**Results for point defects in crystals that contain lead: substitution energy and maximum gap near the Fermi level**

For 7 point defects in crystals that contain lead, the table gives the substitution energy and maximum gap near the Fermi level as we calculate them with r2SCAN, using GPAW.

| crystal | crystal structure | defect | substitution energy (eV) | max. gap near the Fermi level (eV) |
|---|---|---|---|---|
| PbS | rock salt | As-doped, cell of 32 atoms | 1.81 | 0.39 |
| Pb6SeS5 | P2/m | Ge-doped, cell of 24 atoms | 1.14 | 0.69 |
| SnPb3Se4 | Pmn2_1 | Ge-doped, cell of 32 atoms | 1.08 | 0.25 |
| SiPbC2 | P3m1 | Ga-doped, cell of 36 atoms | 0.89 | 0.49 |
| PbTe | rock salt | Se-doped, cell of 32 atoms | −0.21 | 0.83 |
| PbAs2O6 | P-31m | Ti-doped, cell of 27 atoms | −4.35 | 2.35 |
| PbF2 | fluorite | Ba-doped, cell of 24 atoms | −4.76 | 5.06 |

The maximum gap near the Fermi level is largest for Ba-doped PbF2, at 5.06 eV, and smallest for Ge-doped SnPb3Se4, at 0.25 eV. Crystals with a higher substitution energy mostly have a smaller maximum gap near the Fermi level. As-doped PbS and Ge-doped SnPb3Se4 go against this tendency. The substitution energy of As-doped PbS is higher (1.81 eV against 1.08 eV), yet its maximum gap near the Fermi level is larger (0.39 eV against 0.25 eV). The report treats neutral defects and gives their energies for atom exchange with the pure elements.